# Table of band gap and effective hole mass for crystals that contain silicon

The table below gives the band gap and effective hole mass of 11 crystals that contain silicon, which I calculated with PBEsol+D3(BJ) in GPAW. Structural relaxation was done separately, with PBEsol, before these runs. I did not calculate the mean atomic mass. It follows from the chemical formula.

| crystal | structure | band gap (eV) | mean atomic mass (u) | hole mass (mₑ) |
|---|---|---|---|---|
| SiSnSe2S2 | C2 | 1.6 | 61 | 0.6 |
| Si2CO6 | C2 | 6.2 | 18 | 2.7 |
| SiGeSn2O8 | Cmm2 | 1.4 | 39 | 1.5 |
| MgZnSi2As4 | I-4 | 1.1 | 56 | 0.2 |
| CdSiAs2 | I-42d | 0.6 | 73 | 0.1 |
| SiO2 | P4_12_12 | 5.6 | 20 | 1.8 |
| SiGeSn2Se4S4 | C2 | 1.6 | 65 | 0.7 |
| Si3SnO8 | P2/m | 3.0 | 28 | 1.3 |
| ZnSiN2 | R-3m | 2.2 | 30 | 0.7 |
| SiC | zinc blende | 1.3 | 20 | 0.5 |
| ZnSiN2 | P3m1 | 0.7 | 30 | 0.6 |

I find the largest value of effective hole mass for Si2CO6, 2.7 mₑ, and the smallest for CdSiAs2, 0.1 mₑ. On the whole, the effective hole mass rises with the band gap, though not for every pair. The tendency does not hold for ZnSiN2 (R-3m) and SiGeSn2O8. Although ZnSiN2 (R-3m) has the larger band gap, 2.2 eV compared with 1.4 eV, its effective hole mass of 0.7 mₑ is smaller than the 1.5 mₑ of SiGeSn2O8.

PBEsol+D3(BJ) usually gives band gaps that are smaller than those measured.